### Calculated density, formation energy and lattice parameter a of crystals of space group P3m1 that contain tellurium

Each row of the table is one of 16 crystals of space group P3m1 that contain tellurium. The columns give density, formation energy and lattice parameter a, calculated with rev-vdW-DF2 and the program Quantum ESPRESSO 7.5.

| crystal | density (g/cm³) | formation energy (eV/atom) | a (Å) |
|---|---|---|---|
| Y2GeSb2Te7 | 6.0 | −0.66 | 4.3011 |
| Hf3SnTe6Se2 | 7.5 | −0.57 | 3.8555 |
| Ta2W2Te3Se5 | 9.0 | −0.46 | 3.4682 |
| ScGe2SbTe5 | 6.0 | −0.42 | 4.2132 |
| Zr2WSnTe8 | 7.1 | −0.39 | 3.9109 |
| Hf2W2Te7Se | 8.7 | −0.36 | 3.6580 |
| PtMo3Te3Se5 | 7.8 | −0.35 | 3.4123 |
| Pd4SnTe5Se5 | 7.5 | −0.23 | 3.9670 |
| Al2CuGeTe5 | 6.0 | −0.21 | 4.0100 |
| InGe2BiTe5 | 6.8 | −0.17 | 4.2956 |
| CdGeSb2Te5 | 6.5 | −0.15 | 4.3202 |
| GeBiSb3Te7 | 6.6 | −0.14 | 4.3282 |
| Ge2Sb2Te5 | 6.3 | −0.10 | 4.2591 |
| NbGe2AsTe5 | 6.5 | −0.08 | 4.0069 |
| Ge2As2Te5 | 6.2 | −0.05 | 4.1438 |
| AuGe2SbTe5 | 7.3 | −0.05 | 4.2335 |

- The lattice parameter a ranges from 3.4123 Å for PtMo3Te3Se5 to 4.3282 Å for GeBiSb3Te7. So GeBiSb3Te7 has the largest value, and PtMo3Te3Se5 has the smallest.
- There is a general trend between the lattice parameter a and the density. It is not strict, but a larger lattice parameter a mostly means a lower density.
- An example against the trend is GeBiSb3Te7 compared with ScGe2SbTe5. With 4.3282 Å against 4.2132 Å, GeBiSb3Te7 has the larger lattice parameter a. Its density, however, is higher: 6.6 g/cm³ against 6.0 g/cm³.
- We find the same kind of exception for InGe2BiTe5 and Al2CuGeTe5. Here InGe2BiTe5 has the larger lattice parameter a, 4.2956 Å compared with 4.0100 Å. Its density should then follow the tendency. Instead, the density of InGe2BiTe5 is higher, at 6.8 g/cm³ compared with 6.0 g/cm³ for Al2CuGeTe5.
- We now average the lattice parameter a over two groups. For the 5 crystals that contain selenium, the mean is 3.6722 Å. For all others it is 4.1839 Å.